We start with 8 crystals of space group Amm2. Their densities of states near the Fermi level were calculated with LDA in FLEUR MaX-R8.1, and the table shows the results. Before these calculations, the structures had been relaxed with another method, PBEsol. The mean atomic mass in the table is not a calculated result. It follows directly from the chemical formula.

```
crystal	mean atomic mass (u)	DOS within 0.2 eV of the Fermi level (states/eV per atom)
Sc3Ir2RuP3	79.3	0.5
Ta4NbN5	88.7	0.1
Ta2MoCN2	83.0	0.2
TiPtSi4	59.2	0.5
CuAgO4	39.2	0.7
TiNiSi4	36.5	0.6
Ti5NiSi2B	40.6	1.0
Ga3Au	101.5	0.4
```

Ti5NiSi2B stands out with the highest density of states near the Fermi level in the table (1.0 states/eV per atom), while the lowest density of states near the Fermi level belongs to Ta4NbN5 (0.1 states/eV per atom). If you sort the table by mean atomic mass, you will find that a higher mean atomic mass generally means a lower density of states near the Fermi level. Not every pair follows this pattern. Compare Ti5NiSi2B and TiNiSi4: Ti5NiSi2B has the higher mean atomic mass, 40.6 u to 36.5 u, and still its density of states near the Fermi level, 1.0 states/eV per atom, is higher than the 0.6 states/eV per atom of TiNiSi4. The 3 crystals that contain silicon have a mean density of states near the Fermi level of 0.7 states/eV per atom, while the rest average 0.4 states/eV per atom.